For 8 single layers, the work function and density of states near the Fermi level have been calculated with r2SCAN+rVV10, using VASP. The results are collected in the table below. The structures used here were relaxed beforehand with PBEsol.

```
crystal,work function (eV),DOS within 0.2 eV of the Fermi level (states/eV per atom)
TaMoS4,6.109,0.4
Zr2Sn2Se7S,6.035,0.1
TaNbPdS6,5.613,0.2
TaWTe4,5.037,0.6
VWTe4,5.000,0.3
ReMoS4,4.612,0.5
CuTe,4.506,0.3
ReWTe4,4.346,0.3
```

The highest density of states near the Fermi level in the table belongs to TaWTe4 (0.6 states/eV per atom), the lowest to Zr2Sn2Se7S (0.1 states/eV per atom). For these crystals, work function and density of states near the Fermi level appear to vary independently of each other. For TaWTe4 and VWTe4, the work functions agree closely, at 5.037 eV and 5.000 eV, whereas the densities of states near the Fermi level, 0.6 states/eV per atom and 0.3 states/eV per atom, are clearly distinct.